Calculations with SevenNet-l3i5 in SevenNet 0.13.0 gave the maximum shift of a host atom and defect formation energy for 7 molybdenum vacancies, which are tabulated below.

```
crystal  crystal structure                                                defect  max. shift of a host atom (Å)  defect formation energy (eV)
TaMo                  R-3m  Mo vacancy (next to 6 Mo and 2 Ta), cell of 31 atoms                          0.058                           2.4
NbMo2            CdI2 type                          Mo vacancy, cell of 26 atoms                          0.112                           2.5
TiMo7N8               P3m1            Mo vacancy (site 1 of 3), cell of 31 atoms                          0.213                           1.4
MoAs              P6_3/mmc            Mo vacancy (site 1 of 2), cell of 31 atoms                          0.254                          -0.5
W2Mo3N5              P-6m2            Mo vacancy (site 1 of 2), cell of 39 atoms                          0.263                           0.2
LaMo6S8                R-3                          Mo vacancy, cell of 29 atoms                          0.105                           2.1
TaMoN               P4/nmm                          Mo vacancy, cell of 23 atoms                          0.071                           2.2
```

Crystals with a larger maximum shift of a host atom mostly showed a lower defect formation energy. One deviation concerned the Mo vacancy in NbMo2 and the Mo vacancy in TaMoN. Although the Mo vacancy in NbMo2 had the larger maximum shift of a host atom, with 0.112 Å against 0.071 Å, its defect formation energy (2.5 eV) was higher than that of the Mo vacancy in TaMoN (2.2 eV). The maximum shift of a host atom ranged from 0.058 Å for the Mo vacancy in TaMo to 0.263 Å for the Mo vacancy in W2Mo3N5.

The defects considered carried no charge, and their energies were given relative to the pure elements with which atoms were exchanged.